## A table of minimum optical phonon frequency and bulk modulus for crystals that contain vanadium

Each of the 9 crystals that contain vanadium in this table has its minimum optical phonon frequency and bulk modulus from a PBE calculation run in the unnamed code.

| crystal | min. optical phonon at Γ (cm⁻¹) | bulk modulus (GPa) |
|---|---|---|
| VAu3Se3S (R3m) | 28.8 | 32 |
| V3Bi3N8 (Pm) | 45.0 | 44 |
| HfVSi2 (Pmmm) | −85.0 | 138 |
| Li2NbVO6 (R-3) | −353.0 | 143 |
| NbVSi2 (Pmmm) | −129.1 | 165 |
| Ti2V2WMo (C2/m) | 136.0 | 178 |
| V2MnCoP2 (R3m) | 172.4 | 205 |
| TaVC2 (P4/mmm) | 197.4 | 308 |
| TaVN2 (Imm2) | 166.2 | 326 |

A higher minimum optical phonon frequency generally goes with a higher bulk modulus here, although individual crystals may not follow it. One pair that goes against it is VAu3Se3S and Li2NbVO6. Although VAu3Se3S has the higher minimum optical phonon frequency, 28.8 cm⁻¹ compared with −353.0 cm⁻¹, its bulk modulus of 32 GPa is lower than the 143 GPa of Li2NbVO6. Comparing V3Bi3N8 with NbVSi2 gives one more exception. The higher minimum optical phonon frequency belongs to V3Bi3N8, at 45.0 cm⁻¹ against −129.1 cm⁻¹, but its bulk modulus of 44 GPa is still lower than the 165 GPa of NbVSi2. At the top stands TaVN2, whose bulk modulus of 326 GPa is the highest in the table. At the other end lies VAu3Se3S, at 32 GPa.

Imaginary phonon frequencies appear in the table as negative numbers. Any such entry means the structure, as shown, is not stable.